Survey of minimum direct gap and effective hole mass in crystals that contain oxygen

Here are 14 crystals that contain oxygen with their minimum direct gap and effective hole mass. Every value was computed with LDA+U, and the runs were done in SIESTA. Structural relaxation was done in a separate step with PBEsol, ahead of these calculations.

```
crystal,minimum direct gap (eV),hole mass (mₑ)
ZrTiPb2O6 (P4mm),2.6,0.520
BaTi2PbO6 (I4mm),2.3,0.861
Mg4TiSnO8 (P2/m),3.1,1.203
MgHfO3 (Cmce),3.4,1.415
CdSO4 (Cmcm),3.2,1.488
HfGeO4 (Pmn2_1),1.9,1.702
Sr2ZrTiO6 (Amm2),3.2,1.727
HfSi2GeO8 (I-4m2),1.3,1.889
Li2TaSbO6 (R-3),3.2,1.944
ZrTiO4 (I4_1md),2.8,2.057
MnCO3 (R-3c),4.0,2.090
Li2TaAsO6 (R-3),3.1,2.198
NiCO3 (R-3c),3.7,2.551
KAuRe2O8 (I-4),1.4,3.930
```

The minimum direct gap does not follow the effective hole mass in any obvious way here.